For 13 crystals of three elements, the volume per atom and band gap were calculated with revPBE, using GPAW 26.7.0. The results are given in the table below. With revPBE, calculated band gaps are generally smaller than the measured ones. It should be noted that revPBE tends to overestimate volumes slightly, which makes the densities slightly too low.

```
crystal     structure  volume per atom (Å³)  band gap (eV)
HfSiO4          F-43m                 24.07           4.90
SnSiO4          F-43m                 23.18           2.74
SiSnC2          P-4m2                 13.35           1.16
TiNiSi   half-Heusler                 14.68           0.74
HfNiSn   half-Heusler                 19.39           0.38
GaInN2         Pmn2_1                 14.17           0.26
HfTiSi4          Amm2                 15.68           0.00
Cd2TeSe          R-3m                 26.71           0.00
HfTiN2         P4/mmm                 10.99           0.00
Mg3TeO2         P-3m1                 15.08           0.00
PdPtTe2         P-3m1                 22.46           0.00
NiPtSi   half-Heusler                 14.99           0.00
ScGaAu         P6_3mc                 19.11           0.00
```

The volume per atom ranges from 10.99 Å³ for HfTiN2 to 26.71 Å³ for Cd2TeSe. Within this table, the band gap and the volume per atom appear to be unrelated. The 3 crystals that contain titanium have a mean volume per atom of 13.78 Å³, while the others have a mean of 19.25 Å³.